The table lists the elastic constant C44 and volume per atom of 10 crystals of three elements, calculated with PBE in VASP 6.6.1.

| crystal | structure | C44 (GPa) | volume per atom (Å³) |
|---|---|---|---|
| MgCdTe2 | R3m | 11.2 | 35.4 |
| Sn3TeSe2 | P-3m1 | 42.8 | 29.3 |
| Sc3AlSi | Pm-3m | 24.1 | 24.6 |
| Cu4SO | P-43m | 3.5 | 16.4 |
| NaAgO | P4/mmm | 16.9 | 16.3 |
| MoSiAs | P4/nmm | 87.1 | 15.6 |
| NbAlRu2 | P4/mmm | 99.5 | 14.8 |
| Mg4TiN4 | P-43m | 72.9 | 12.6 |
| Zr2HfN3 | I4/mmm | 119.0 | 12.0 |
| Nb4C3N | Pm-3m | 156.8 | 11.1 |

The elastic constant C44 tends to be lower where the volume per atom is larger. An exception: the volume per atom of Sn3TeSe2 is larger than that of Cu4SO (29.3 Å³ against 16.4 Å³), but its elastic constant C44 is higher (42.8 GPa against 3.5 GPa).